For this exercise we calculated the maximum atomic spin moment and maximum gap near the Fermi level of 10 point defects in crystals that contain nitrogen with HSE06, using the unnamed plane-wave code, and collected the results in the table. Keep in mind that the geometries come from an r2SCAN relaxation carried out beforehand.

| crystal | crystal structure | defect | max. spin moment of an atom (μB) | max. gap near the Fermi level (eV) |
|---|---|---|---|---|
| Ga3InN4 | P6_3mc | Ga interstitial, cell of 49 atoms | 0.096 | 1.74 |
| Si2GeN4 | Imma | Si vacancy (4-fold site), cell of 55 atoms | 0.533 | 1.58 |
| Sc3AlIn2N6 | P31m | N interstitial, cell of 37 atoms | 0.225 | 1.57 |
| Al3BN4 | Cmc2_1 | Al interstitial, cell of 33 atoms | 0.155 | 1.58 |
| Mg3BN3 | P4/mmm | Mg vacancy (5-fold site), cell of 55 atoms | 0.366 | 1.37 |
| BaHfN2 | P4/nmm | Si-doped, cell of 32 atoms | 0.344 | 0.65 |
| Al5In3N8 | Pm | N vacancy (site 3 of 8), cell of 31 atoms | 0.036 | 1.52 |
| InAlN2 | R3m | In vacancy, cell of 27 atoms | 0.611 | 1.26 |
| YGa2N3 | P3m1 | N interstitial, cell of 25 atoms | 0.308 | 1.43 |
| Si5GeN8 | Pm | C-doped, cell of 42 atoms | 0.402 | 3.04 |

The maximum gap near the Fermi level ranges from 0.65 eV for Si-doped BaHfN2 to 3.04 eV for C-doped Si5GeN8. The maximum atomic spin moment does not follow the maximum gap near the Fermi level in any recognisable way in this set.